## Calculated density, maximum atomic spin moment and Fermi velocity of crystals that contain nickel

For 11 crystals that contain nickel, the density, maximum atomic spin moment and Fermi velocity were calculated with vdW-DF-C09 using SIESTA 5.4.2 and are given below.

```
crystal               density (g/cm³)  max. spin moment of an atom (μB)  mean Fermi velocity (×10⁵ m/s)
NiPt3 (Cu3Au type)             19.060                              0.73                             3.0
NiPt (WC type)                 16.039                              0.80                             2.4
Ni2Pt (Immm)                   14.202                              0.67                             2.7
Co2NiIr (Pmm2)                 13.267                              1.75                             2.5
FeNiPd2 (P2/m)                 10.428                              2.99                             3.0
Co2NiRh (Pmm2)                 10.152                              1.76                             2.6
Co2NiPd (Pmm2)                 10.082                              1.76                             2.8
Co2NiCu (Pmm2)                  9.342                              1.58                             2.5
FeNi3 (Cu3Au type)              9.044                              2.86                             3.0
Fe2Ni (antifluorite)            7.182                              2.79                             2.6
MnAlNi2 (Heusler)               7.051                              3.14                             4.2
```

The highest density belongs to NiPt3 (19.060 g/cm³). The lowest belongs to MnAlNi2 (7.051 g/cm³). The maximum atomic spin moment and the density tend to run in opposite directions: a larger maximum atomic spin moment usually comes with a lower density.

FeNiPd2 does not follow this tendency: its maximum atomic spin moment is larger than that of Co2NiCu (2.99 μB compared with 1.58 μB), yet its density is higher (10.428 g/cm³ compared with 9.342 g/cm³). Crystals that contain platinum, 3 in this table, reach a mean density of 16.434 g/cm³. The remaining crystals have a mean of 9.569 g/cm³.